### Record of band gaps for crystals that contain zinc

This entry records the band gaps of 10 crystals that contain zinc. The values came from PBEsol+D3(BJ) calculations run in GPAW. Geometry: relaxed with PBEsol prior to the calculations recorded here. The mean atomic mass was added from the formula and did not come from the calculations.

```
crystal	structure	band gap (eV)	mean atomic mass (u)
MgZn2S3	P3m1	2.23	41.87
ZnCdO2	P3m1	0.00	52.45
ZnGaInTe4	I-4	0.96	108.62
ZnS	P6_3mc	2.11	48.72
MgZn2CdTe4	Cm	1.18	97.23
ZnHgSeS	P3m1	0.00	94.25
ZnHgSe2	P3m1	0.00	105.98
MgZnTe2	R3m	1.31	86.22
Zn3BeSe4	P-43m	1.88	65.13
Na2ZnS2	Ibam	2.40	35.10
```

For the 3 crystals that contain selenium, the mean band gap came to 0.63 eV. For the remaining crystals it came to 1.46 eV. The table showed a tendency for the mean atomic mass to be lower in crystals whose band gap was larger.

Against this tendency, the mean atomic mass of MgZn2CdTe4 (97.23 u) was higher than that of ZnCdO2 (52.45 u), even though MgZn2CdTe4 had the larger band gap (1.18 eV against 0.00 eV). For ZnGaInTe4 and ZnHgSeS the tendency did not hold either. The band gap was 0.96 eV for ZnGaInTe4 and 0.00 eV for ZnHgSeS, so the band gap of ZnGaInTe4 was larger. The mean atomic mass was 108.62 u for ZnGaInTe4 and 94.25 u for ZnHgSeS, so the mean atomic mass of ZnGaInTe4 was higher.